I calculated the ionisation energy, electron affinity and minimum direct gap of 9 films with (11-20) faces with LDA, using Quantum ESPRESSO, and the values are collected in the table below. The atomic positions and cells were taken from a prior PBE relaxation.

| crystal | crystal structure | film | ionisation energy (eV) | electron affinity (eV) | minimum direct gap (eV) |
|---|---|---|---|---|---|
| Hg2SeS(11-20) | P3m1 | 8.7 Å | 5.848 | 5.087 | 0.8 |
| InAlSb2(11-20) | R3m | 11.4 Å | 4.918 | 4.317 | 0.6 |
| Si2GeC(11-20) | P3m1 | 7.1 Å | 4.902 | 4.590 | 0.4 |
| Cs2O(11-20) | R-3m | 6.4 Å | 2.579 | 1.972 | 0.6 |
| AlInSbAs(11-20) | R3m | 8.8 Å | 5.134 | 4.311 | 0.8 |
| ZrSiC2(11-20) | R3m | 9.9 Å | 3.906 | 3.188 | 0.9 |
| MgBeO2(11-20) | P3m1 | 6.1 Å | 5.962 | 2.449 | 3.5 |
| Cd2SeS(11-20) | R3m | 8.6 Å | 6.062 | 4.743 | 1.3 |
| ZnO(11-20) | wurtzite | 4.9 Å | 6.461 | 4.891 | 1.6 |

I see a general trend: a higher ionisation energy usually comes with a larger minimum direct gap. Compare InAlSb2(11-20) with ZrSiC2(11-20). The ionisation energy of InAlSb2(11-20) is 4.918 eV, that of ZrSiC2(11-20) 3.906 eV, but the minimum direct gap of InAlSb2(11-20), 0.6 eV, is smaller than that of ZrSiC2(11-20), 0.9 eV. MgBeO2(11-20) and Cd2SeS(11-20) have nearly the same ionisation energy (5.962 eV and 6.062 eV), but their minimum direct gaps differ clearly: 3.5 eV and 1.3 eV.